The following table holds the minimum direct gap and electron affinity of 11 films that contain oxygen. Each value was obtained from a BLYP calculation in SIESTA. Before these calculations, the structures were relaxed with PBE.

```
crystal	crystal structure	film	minimum direct gap (eV)	electron affinity (eV)
TiSiO4(100)	Cmmm	12.6 Å	1.36	5.95
YAlO3(11-20)	R-3c	10.6 Å	4.15	2.02
SiO2(110)	C222_1	4.4 Å	5.63	2.52
MgAlGaO4(11-20)	R3m	6.3 Å	2.50	3.39
Al2O3(100)	C2/m	5.8 Å	4.39	2.46
Lu2Si2O7(110)	C2/m	16.0 Å	4.13	2.10
YTaO4(010)	C2/c	5.5 Å	4.00	2.72
Li2ZrO3(010)	C2/c	13.6 Å	2.94	2.17
MgV2O6(010)	C2/m	5.2 Å	2.51	4.84
Li2NbBiO6(11-20)	R-3	7.9 Å	0.92	5.93
TiGeO4(010)	Cmmm	9.8 Å	0.65	6.45
```

As a rule, a larger minimum direct gap goes with a smaller electron affinity, though the rule need not hold for every pair. One exception is SiO2(110). Its minimum direct gap of 5.63 eV exceeds the 4.13 eV of Lu2Si2O7(110), but its electron affinity (2.52 eV) is larger than that of Lu2Si2O7(110) (2.10 eV). The minimum direct gap ranges from 0.65 eV for TiGeO4(010) to 5.63 eV for SiO2(110).